Listed below are the maximum zone-centre phonon frequency without LO shift, elastic constant C13 and elastic constant C44 of 9 crystals of two elements, each of them calculated at the PET-OMat-S+D3(BJ) level with UPET 0.3.1.

| crystal | structure | max. phonon at Γ, no LO shift (cm⁻¹) | C13 (GPa) | C44 (GPa) |
|---|---|---|---|---|
| InS | R3m | 287 | 12 | 11.11 |
| MoSe2 | P6_3/mmc | 349 | 16 | 16.01 |
| Sc4C3 | R-3m | 601 | 86 | 53.28 |
| Bi2Te3 | R-3m | 145 | 34 | 26.49 |
| GaN | wurtzite | 684 | 74 | 99.99 |
| InAs | wurtzite | 209 | 28 | 21.01 |
| SnS2 | CdI2 type | 336 | 15 | 9.90 |
| PbO | P4/nmm | 399 | 13 | 13.89 |
| Sn3N4 | P31c | 750 | 65 | 40.30 |

On the whole, crystals with a higher elastic constant C13 also tend to have a higher elastic constant C44, although the tendency is not without exceptions. An exception can be seen in Sc4C3 compared with GaN, since Sc4C3 has a higher elastic constant C13 (86 GPa as opposed to 74 GPa) but a lower elastic constant C44 (53.28 GPa as opposed to 99.99 GPa). The highest elastic constant C44 in the table is found for GaN, namely 99.99 GPa, and the lowest for SnS2, namely 9.90 GPa.